### Crystals of space group Pbcm that contain germanium: lattice parameter b, formation energy and volume per atom

We report here the lattice parameter b, formation energy and volume per atom of 19 crystals of space group Pbcm that contain germanium, as calculated at the PBE level in VASP. The column for mean atomic mass requires no calculation, since it is fixed by the formula of each crystal.

| crystal | b (Å) | mean atomic mass (u) | formation energy (eV/atom) | volume per atom (Å³) |
|---|---|---|---|---|
| TmCo2Ge3 | 5.66 | 84 | −0.47 | 15.78 |
| TaCo2Ge2 | 6.95 | 89 | −0.22 | 13.47 |
| ScCo2Ge2 | 6.96 | 62 | −0.53 | 14.13 |
| HfCo2SiGe | 6.99 | 79 | −0.57 | 13.56 |
| HfCo2Ge2 | 7.06 | 88 | −0.45 | 14.05 |
| MnFe2Ge2 | 7.09 | 62 | −0.02 | 13.36 |
| ScFe2Ge2 | 7.26 | 60 | −0.46 | 14.39 |
| NbFe2Ge2 | 7.27 | 70 | −0.18 | 13.91 |
| HfCrFeGe2 | 7.27 | 86 | −0.32 | 14.40 |
| TbHo2Cr2Ge2 | 7.44 | 105 | −0.31 | 21.49 |
| Er3Ni2GeP | 7.56 | 103 | −0.88 | 18.28 |
| Er2YMn2Ge2 | 7.57 | 97 | −0.44 | 20.72 |
| Lu3Ni2Ge2 | 7.61 | 113 | −0.73 | 18.52 |
| SmDy2Mn2Ge2 | 7.68 | 104 | −0.42 | 21.40 |
| PrEr2Co2Ge2 | 7.76 | 106 | −0.57 | 19.91 |
| Sm3Mn2SiGe | 7.79 | 95 | −0.38 | 21.47 |
| Y3Ni2SiGe | 7.79 | 69 | −0.72 | 19.34 |
| Tb3Fe2SiGe | 7.81 | 98 | −0.49 | 19.73 |
| Sr3Cr2Ge2 | 8.71 | 73 | −0.04 | 27.78 |

Broadly speaking, the volume per atom follows the lattice parameter b: where one is larger, the other is usually larger. The comparison of Y3Ni2SiGe with TbHo2Cr2Ge2 runs counter to this trend. Although Y3Ni2SiGe has the larger lattice parameter b of the two (7.79 Å against 7.44 Å), its volume per atom is smaller (19.34 Å³ against 21.49 Å³). The largest lattice parameter b in the table is that of Sr3Cr2Ge2 (8.71 Å), and the smallest is that of TmCo2Ge3 (5.66 Å).

As volumes from PBE usually exceed the measured values slightly, the resulting densities are expected to be slightly low.